Calculated maximum atomic spin moment and maximum gap near the Fermi level for point defects in crystals that contain hafnium

The rows hold 10 point defects in crystals that contain hafnium. Their maximum atomic spin moment and maximum gap near the Fermi level are calculated values, obtained with HSE06 in the unnamed plane-wave code. Before these calculations, each structure was relaxed with PBEsol.

```
crystal	crystal structure	defect	max. spin moment of an atom (μB)	max. gap near the Fermi level (eV)
HfTiCo2Sb2	R3m	Co-on-Hf antisite, cell of 24 atoms	2.2	0.7
ZrHf2Si3N8	P1	N vacancy (site 8 of 8), cell of 27 atoms	0.1	1.3
HfTi3O8	Cm	Bi-doped, cell of 36 atoms	0.1	1.7
HfTiO4	P2_1	Ti vacancy, cell of 23 atoms	0.9	1.8
HfTiPb2O6	P4mm	Ti vacancy, cell of 39 atoms	0.6	2.4
ZrHfO4	P-42_1m	Hf vacancy, cell of 23 atoms	0.9	3.0
ZrHf3O8	Pmm2	Hf vacancy (site 2 of 2), cell of 23 atoms	0.7	3.5
HfSiO4	P2_1	B-doped, cell of 24 atoms	0.3	4.0
Hf2SiGeO8	I-4m2	Ta-doped, cell of 48 atoms	0.3	4.7
HfGeO4	F-43m	In-doped, cell of 24 atoms	0.3	4.8
```

The maximum gap near the Fermi level does not follow the maximum atomic spin moment in any clear way. In-doped HfGeO4 has the largest maximum gap near the Fermi level in the table, 4.8 eV. The Co-on-Hf antisite in HfTiCo2Sb2 has the smallest maximum gap near the Fermi level, 0.7 eV. The mean maximum gap near the Fermi level is 1.6 eV for the 4 crystals that contain titanium, and 3.5 eV for the rest.